Elastic constant C44 and Poisson's ratio for a set of crystals of the Cu3Au type

For each of 11 crystals of the Cu3Au type the table gives elastic constant C44 and Poisson's ratio from PBE calculations run in GPAW.

| crystal | C44 (GPa) | Poisson's ratio |
|---|---|---|
| PtRu3 | 226 | 0.238 |
| Co3Mo | 179 | 0.263 |
| MnZn3 | 68 | 0.273 |
| Co3Pd | 137 | 0.287 |
| Ni3Si | 131 | 0.289 |
| Mg3Pd | 52 | 0.298 |
| TiPt3 | 138 | 0.299 |
| MnPd3 | 85 | 0.331 |
| Mg3Sc | 43 | 0.333 |
| NaPb3 | 15 | 0.343 |
| InAg3 | 35 | 0.382 |

On the whole, the Poisson's ratio is lower for crystals whose elastic constant C44 is higher. Not every pair fits. Although the elastic constant C44 of TiPt3 is higher than that of MnZn3 (138 GPa, 68 GPa), its Poisson's ratio, 0.299, is higher than the 0.273 of MnZn3. MnPd3 is another exception: its elastic constant C44 is higher than that of Mg3Pd (85 GPa against 52 GPa), yet its Poisson's ratio, 0.331, is higher than the 0.298 of Mg3Pd. The highest elastic constant C44 belongs to PtRu3, at 226 GPa, and the lowest elastic constant C44 to NaPb3, at 15 GPa.